**Computed values of transverse speed of sound and minimum optical phonon frequency in crystals that contain titanium**

Each row of the table is one of 12 crystals that contain titanium. The columns hold transverse speed of sound and minimum optical phonon frequency. These were obtained from calculations with MACE-MPA-0 in MACE 0.3.16.

| crystal | transverse speed of sound (km/s) | min. optical phonon at Γ (cm⁻¹) |
|---|---|---|
| TiNi3 (Cu3Au type) | 3.498 | 190 |
| TiCrH (Amm2) | 3.170 | 159 |
| HfTiCrN3 (Imm2) | 3.305 | 122 |
| Ti2NiMo (P4/mmm) | 2.467 | 121 |
| Ti3NbN4 (Cmmm) | 4.801 | 108 |
| TiMo3N2 (Imm2) | 3.306 | 97 |
| Ti2Mo2Si5Ge3 (Amm2) | 4.383 | 95 |
| TiZnO3 (C2/m) | 3.034 | 91 |
| Ti2SiC (Pmm2) | 2.159 | 88 |
| Ti4V4CN7 (Amm2) | 4.933 | 75 |
| HfTi2IrSi4 (Pm) | 2.621 | 45 |
| KLaTi2O6 (Fm-3m) | 4.559 | -159 |

No clear tendency links the transverse speed of sound to the minimum optical phonon frequency in these data. Read negative phonon frequencies as imaginary frequencies. Their presence shows that the structure is not stable in the form calculated.